The table below lists 14 crystals that contain phosphorus with their elastic constant C44, elastic constant C33, volume per atom and elastic constant C13, all calculated with PET-OMAD-S+D3(BJ) in UPET.

```
crystal,structure,C44 (GPa),C33 (GPa),volume per atom (Å³),C13 (GPa)
Li2BiPO6,R3,18.94,105,9.9,11.7
InPS4,I-4,24.81,41,22.1,22.8
Ga2AsP,P3m1,33.31,165,20.7,35.6
Ga5As4P,R3m,33.90,143,21.5,38.0
Al2AsP,P3m1,31.07,158,21.1,44.1
In5SbAs2P2,I-4m2,33.92,80,27.4,49.8
Ga4SbAs2P,P-42m,49.38,101,22.6,51.8
In2AsP,P-4m2,37.81,87,26.0,52.1
AlGa2As2P,I-4m2,50.29,108,21.2,58.8
AlIn3P4,P-4m2,43.77,100,23.4,60.4
Al2AsP,P-4m2,50.68,112,21.1,62.9
Ga4InP5,I-4m2,53.21,118,20.5,63.2
Al3In5P4N4,P3m1,30.53,193,17.8,74.0
B5SbAs2P2,I-4m2,124.91,256,13.2,83.6
```

The largest volume per atom in the table belongs to In5SbAs2P2 (27.4 Å³), and the smallest to Li2BiPO6 (9.9 Å³). As a rule of thumb for this table, the larger the volume per atom, the lower the elastic constant C33, although the trend is not strict. For Al2AsP (P3m1) against Li2BiPO6 it works the other way: the larger volume per atom belongs to Al2AsP (P3m1) (21.1 Å³ against 9.9 Å³), but the elastic constant C33 of Al2AsP (P3m1) is higher (158 GPa against 105 GPa). The 6 crystals that contain indium have a mean volume per atom of 22.9 Å³, compared with 18.9 Å³ for the others.